Scope: 8 phosphorus vacancies. Quantities: maximum shift of a host atom and outward shift of the neighbours. All were calculated with PET-OMat-S in UPET 0.3.1.

| crystal | crystal structure | defect | max. shift of a host atom (Å) | mean outward shift of neighbours (Å) |
|---|---|---|---|---|
| Hf3Si3P8 | C2 | P vacancy (site 4 of 4), cell of 27 atoms | 0.332 | 0.1 |
| Mg3P2 | Ia-3 | P vacancy (site 2 of 2), cell of 39 atoms | 0.160 | 0.0 |
| RuP4 | P-1 | P vacancy (site 2 of 6), cell of 29 atoms | 0.238 | -0.1 |
| Au2P3 | C2/m | P vacancy (3-fold site), cell of 29 atoms | 0.176 | -0.2 |
| GaInAsP | Cm | P vacancy (next to 4 Ga), cell of 35 atoms | 0.669 | 0.1 |
| TaNbAsP | Cm | P vacancy (site 1 of 2), cell of 23 atoms | 0.054 | 0.0 |
| Al2SbP | P-4m2 | P vacancy, cell of 31 atoms | 0.550 | -0.3 |
| AlGa3AsP3 | R3m | P vacancy (site 2 of 3), cell of 31 atoms | 0.279 | -0.1 |

The P vacancy in GaInAsP has the largest maximum shift of a host atom in the table, at 0.669 Å. The P vacancy in TaNbAsP has the smallest, at 0.054 Å. No clear link between the maximum shift of a host atom and the outward shift of the neighbours appears in these results.